Computed surface energy, band gap and ionisation energy for a set of films with (11-20) faces

The table lists 14 films with (11-20) faces with their surface energy, band gap and ionisation energy, calculated with PBE in Quantum ESPRESSO.

```
crystal              crystal structure    film  surface energy (J/m²)  band gap (eV)  ionisation energy (eV)
Pb3SeS2(11-20)                   P-3m1   8.6 Å                   0.25            1.3                     4.7
TiSi3C4(11-20)                    P3m1   6.3 Å                   2.14            1.1                     4.9
Ge4SnTe4S(11-20)                   R3m   6.3 Å                   0.32            0.7                     4.9
Cu3AuSO(11-20)                     R3m   9.8 Å                   0.41            0.8                     5.2
GaInAs2(11-20)                     R3m   4.2 Å                   0.36            1.5                     5.2
Al3Sb2As(11-20)                   P3m1   4.3 Å                   0.45            1.6                     5.3
InN(11-20)                    wurtzite   7.1 Å                   1.25            0.5                     5.3
Zn3Cd2Te3Se2(11-20)                R3m   6.6 Å                   0.22            1.6                     5.4
Zn5Te2Se2S(11-20)                  R3m   8.3 Å                   0.21            1.7                     5.5
Zn5Te3Se2(11-20)                   R3m   4.3 Å                   0.18            2.3                     5.6
Li2TaNbO6(11-20)                   R-3   7.8 Å                   1.12            2.8                     6.9
HgAs2O6(11-20)                   P-31m   9.9 Å                   0.36            1.7                     7.1
SrMoGeO6(11-20)                   P312  10.3 Å                   0.56            2.2                     7.1
LiCl(11-20)                   wurtzite   5.9 Å                   0.21            5.8                     7.4
```

The band gap and the ionisation energy tend to increase together. Pb3SeS2(11-20) and InN(11-20) run against this. Pb3SeS2(11-20) has the larger band gap (1.3 eV against 0.5 eV), but its ionisation energy, 4.7 eV, is lower than the 5.3 eV of InN(11-20). Ionisation energy: maximum for LiCl(11-20) (7.4 eV), minimum for Pb3SeS2(11-20) (4.7 eV). Averaged over the 4 crystals that contain oxygen, the ionisation energy is 6.6 eV. Over the remaining crystals it is 5.4 eV.